Comparing surface energy, electron affinity and ionisation energy across films that contain tellurium

Each row of the table is one of 17 films that contain tellurium. The columns hold surface energy, electron affinity and ionisation energy, and these were computed in VASP 6.6.1 with PBE.

| crystal | crystal structure | film | surface energy (J/m²) | electron affinity (eV) | ionisation energy (eV) |
|---|---|---|---|---|---|
| Te5Se(100) | P2 | 17.4 Å | 0.39 | 4.593 | 4.991 |
| Hg2TeSe(11-20) | P3m1 | 4.6 Å | 0.05 | 3.900 | 5.350 |
| Zn2BeHg2Te5(11-20) | R3m | 6.6 Å | 0.15 | 3.949 | 5.193 |
| Bi2TeO2(101) | I4/mmm | 7.7 Å | 0.36 | 3.236 | 4.162 |
| Pd2TeSe3(100) | P2_1 | 6.1 Å | 0.20 | 4.310 | 5.057 |
| Zn5Te3Se2(11-20) | R3m | 8.5 Å | 0.22 | 3.716 | 5.390 |
| PdTe2(001) | Pa-3 | 6.7 Å | 0.19 | 4.695 | 4.870 |
| InSbTe3(010) | Cc | 8.2 Å | 0.10 | 4.364 | 5.303 |
| Cd2TeSe(11-20) | R3m | 9.1 Å | 0.20 | 4.194 | 5.501 |
| PbTe(110) | rock salt | 9.3 Å | 0.22 | 3.834 | 4.790 |
| BiSb3Te3Se3(010) | Cm | 8.3 Å | 0.21 | 3.995 | 4.940 |
| MgTe(10-10) | wurtzite | 16.0 Å | 0.29 | 3.432 | 5.814 |
| Be2Cd2TeS3(11-20) | P3m1 | 7.8 Å | -0.17 | 3.750 | 5.393 |
| MgHgTeSe(11-20) | R3m | 13.5 Å | 0.19 | 4.271 | 5.268 |
| Cd3Te2S(100) | I-4m2 | 4.5 Å | 0.18 | 3.738 | 5.347 |
| Mg2BeCd2Te5(11-20) | R3m | 6.8 Å | 0.23 | 3.620 | 5.489 |
| SnPb4Te2Se3(11-20) | R3m | 4.5 Å | 0.16 | 3.499 | 4.799 |

PdTe2(001) has the largest electron affinity in the table, 4.695 eV. At the other end, Bi2TeO2(101) has the smallest electron affinity, 3.236 eV. Knowing the surface energy of a crystal here tells us little about its electron affinity. The two are not clearly related.